### Work function and energy above the bulk for a set of sheets that contain copper

This table holds the work function and energy above the bulk that I calculated for 8 sheets that contain copper. The calculations were done with PBE+D3(BJ) in VASP 6.6.1.

| crystal | form | work function (eV) | energy above the bulk (J/m²) |
|---|---|---|---|
| Mg3CuCl8 | single layer | 6.8 | 0.206 |
| Sr2CuI2O2 | 3 layers | 6.0 | 0.344 |
| CuBr2 | 3 layers | 6.0 | 0.312 |
| Ni3CuI8 | 2 layers | 5.2 | 0.320 |
| GaCuI4 | 3 layers | 5.0 | 0.270 |
| Cu2Sb2Se5 | single layer | 4.9 | 0.467 |
| CuTe | 3 layers | 4.3 | 0.586 |
| Cu3Bi2 | 2 layers | 4.1 | 0.829 |

As a rule, the work function is smaller where the energy above the bulk is higher, though not in every case. This does not hold for Sr2CuI2O2 and GaCuI4. Although Sr2CuI2O2 has the higher energy above the bulk (0.344 J/m² against 0.270 J/m²), its work function of 6.0 eV is larger than that of GaCuI4, 5.0 eV. I find the largest work function for Mg3CuCl8 (6.8 eV) and the smallest for Cu3Bi2 (4.1 eV).